This table holds calculated volume per atom and density for 13 crystals of the WC type. The method is rev-vdW-DF2, the program CP2K 2026.2. The mean atomic mass follows directly from each formula.

<table>
<tr><th>crystal</th><th>volume per atom (Å³)</th><th>mean atomic mass (u)</th><th>density (g/cm³)</th></tr>
<tr><td>SiC</td><td>9.135</td><td>20.0</td><td>3.6</td></tr>
<tr><td>ScN</td><td>11.671</td><td>29.5</td><td>4.2</td></tr>
<tr><td>NbS</td><td>15.756</td><td>62.5</td><td>6.6</td></tr>
<tr><td>InN</td><td>13.659</td><td>64.4</td><td>7.8</td></tr>
<tr><td>NbSe</td><td>18.136</td><td>85.9</td><td>7.9</td></tr>
<tr><td>NbN</td><td>10.971</td><td>53.5</td><td>8.1</td></tr>
<tr><td>MoN</td><td>10.219</td><td>55.0</td><td>8.9</td></tr>
<tr><td>TiTa</td><td>17.771</td><td>114.4</td><td>10.7</td></tr>
<tr><td>RuMo</td><td>14.721</td><td>98.5</td><td>11.1</td></tr>
<tr><td>TaN</td><td>10.747</td><td>97.5</td><td>15.1</td></tr>
<tr><td>WC</td><td>10.391</td><td>97.9</td><td>15.6</td></tr>
<tr><td>WN</td><td>10.192</td><td>98.9</td><td>16.1</td></tr>
<tr><td>PtRu</td><td>14.674</td><td>148.1</td><td>16.8</td></tr>
</table>

The density is highest for PtRu and lowest for SiC, at 16.8 g/cm³ and 3.6 g/cm³. The density mostly rises with the mean atomic mass: a higher mean atomic mass tends to mean a higher density. Against this tendency, TiTa has a higher mean atomic mass than WC (114.4 u against 97.9 u) and yet a lower density (10.7 g/cm³ against 15.6 g/cm³). The lower density of TiTa compared with WC comes from its volume per atom, 17.771 Å³ against 10.391 Å³. This more than offsets its heavier atoms.